## Calculated distance to the site's neighbours and change in volume per atom of point defects in crystals that contain tin

Using SevenNet 0.13.0 with SevenNet-l3i5, we calculated the distance to the site's neighbours and change in volume per atom of 13 point defects in crystals that contain tin. The table summarizes the values.

| crystal | crystal structure | defect | mean distance to neighbours (Å) | change in volume (%) |
|---|---|---|---|---|
| Si2Ge3Sn | Cm | B-doped, cell of 36 atoms | 2.1258 | -2.57 |
| Zr3Sn | Pm-3n | 12.5% Ge | 3.0671 | -1.31 |
| Cu2ZnSnSe4 | I-4 | Hf-doped, cell of 32 atoms | 2.5461 | -0.13 |
| Si3Ge7Sn2 | P3m1 | 16.7% In | 2.6417 | 0.10 |
| Ta3Sn | Pm-3n | 25% In | 3.0104 | 0.32 |
| Si3GeSn4 | Pm | 12.5% Sb | 2.6912 | 0.41 |
| SnC | P6_3mc | B-doped, cell of 36 atoms | 2.2461 | 0.51 |
| IrSn2 | fluorite | 12.5% Sb | 2.7410 | 0.62 |
| Sr2RuSnO6 | I4/m | 16.7% N | 2.0064 | 1.49 |
| Si8GeSn3 | P31m | 4.17% Sb | 2.7394 | 1.52 |
| Cu2ZnSnS4 | I-42m | Se-doped, cell of 32 atoms | 2.6297 | 1.66 |
| Ge7Sn | Amm2 | 14.3% As | 2.5822 | 2.51 |
| Li8SnO6 | R-3 | 6.25% Pb | 2.4156 | 9.62 |

The distance to the site's neighbours ranges from 2.0064 Å for Sr2RuSnO6 with 16.7% N to 3.0671 Å for Zr3Sn with 12.5% Ge. There is no clear connection between the change in volume per atom and the distance to the site's neighbours of these crystals.